### Results for crystals that contain platinum: Debye temperatures

The table lists the Debye temperatures of 17 crystals that contain platinum, calculated with PBE in the unnamed code. The mean atomic mass comes from the chemical formula, not from the calculations.

```
crystal,elastic Debye temperature (K),mean atomic mass (u)
Pt4SiGe (Cmmm),267.1,146.84
NiPtW2 (Pmmm),318.3,155.36
Cu3Pt (Cu3Au type),302.3,96.43
Pt5Rh3 (I4/mmm),311.6,160.52
PtRhPb4 (I422),156.8,187.80
Y4Ni3PtSb4 (P-43m),310.0,101.15
LaAl3Pt (I4mm),310.6,82.99
Al2CoPt (Heusler),398.5,76.99
HfPtBi (I4mm),172.8,194.18
LuPtBi (half-Heusler),201.5,193.01
Al3CuPt (P3m1),412.4,67.91
YPtSb (half-Heusler),258.3,135.25
NiPtRh2Pb8 (P422),165.1,176.43
Y4NiPt3Sb4 (P-43m),274.3,123.88
HfPtSe2S2 (Imm2),190.9,99.27
PdPtSn2 (P-3m1),219.4,134.73
Al3NiPt (P3m1),436.2,66.94
```

Crystals with a higher Debye temperature mostly have a lower mean atomic mass. Pt5Rh3 and HfPtSe2S2 run against this tendency: Pt5Rh3 has the higher Debye temperature (311.6 K against 190.9 K), yet its mean atomic mass is higher, 160.52 u against 99.27 u.

The 4 crystals that contain aluminium have a mean Debye temperature of 389.4 K, the others one of 242.2 K. Pt5Rh3 and Y4Ni3PtSb4 match closely in Debye temperature (311.6 K, 310.0 K) yet not in mean atomic mass (160.52 u, 101.15 u).